# Volume per atom, extinction coefficient at 589 nm and reflectance at 589 nm for crystals of space group I-42m that contain selenium

Listed here are 7 crystals of space group I-42m that contain selenium with their volume per atom, extinction coefficient at 589 nm and reflectance at 589 nm. I obtained every value from r2SCAN calculations run in VASP.

\begin{tabular}{lrrr}
\hline
crystal & volume per atom (Å³) & extinction coefficient at 589 nm & reflectance at 589 nm (\%) \\
\hline
ZnCu2SiSe4 & 21.129 & 0.5 & 28.46 \\
CdCu2SiSe4 & 22.421 & 0.5 & 29.22 \\
CdCu2GeSe4 & 23.122 & 0.9 & 25.33 \\
Cu2HgSnSe4 & 24.711 & 1.1 & 28.91 \\
CdCu2SnSe4 & 24.578 & 0.8 & 23.94 \\
Cu2ZnSnSe4 & 23.112 & 0.7 & 24.95 \\
ZnCu2GeSe4 & 21.784 & 0.7 & 24.27 \\
\hline
\end{tabular}

The volume per atom is largest for Cu2HgSnSe4 and smallest for ZnCu2SiSe4. I see a general tendency for extinction coefficient at 589 nm and volume per atom to increase together.

CdCu2GeSe4 and CdCu2SnSe4 go against this: CdCu2GeSe4 has the higher extinction coefficient at 589 nm of the two (0.9 against 0.8), yet its volume per atom is smaller (23.122 Å³ against 24.578 Å³). Taking only the 3 crystals that contain tin, the mean volume per atom is 24.134 Å³, compared with 22.114 Å³ for all other entries.